**Calculated values of band gap, electron affinity and ionisation energy for films with (10-10) faces that contain oxygen**

Here I collect 10 films with (10-10) faces that contain oxygen and give their band gap, electron affinity and ionisation energy, each calculated with HSE06@PBE using GPAW 26.7.0. All structures come from an earlier relaxation with PBEsol.

| crystal | crystal structure | film | band gap (eV) | electron affinity (eV) | ionisation energy (eV) |
|---|---|---|---|---|---|
| GaInO3(10-10) | P6_3/mmc | 11.5 Å | 2.575 | 4.7 | 7.2 |
| BaSr2O3(10-10) | P-3m1 | 6.4 Å | 1.503 | 1.1 | 2.6 |
| LiIO3(10-10) | P6_3 | 4.7 Å | 5.887 | 1.5 | 7.4 |
| ZnO(10-10) | wurtzite | 8.4 Å | 2.680 | 4.7 | 7.3 |
| CaMg3Zn2O6(10-10) | – | 10 Å, Ca at the surface | 2.120 | 2.1 | 4.2 |
| MgZn5O6(10-10) | P31m | 14.6 Å | 3.152 | 4.6 | 7.7 |
| BeO(10-10) | wurtzite | 11.7 Å | 7.326 | 1.1 | 8.4 |
| Mg4CdO5(10-10) | – | 14 Å, Cd at the surface | 2.887 | 3.7 | 6.6 |
| SiO2(10-10) | P3_221 | 11.4 Å | 4.499 | 4.2 | 8.7 |
| MgZnO2(10-10) | R-3m | 5.2 Å | 2.295 | 3.1 | 5.4 |

If I sort the crystals by electron affinity, the ionisation energies show no clear pattern along the list.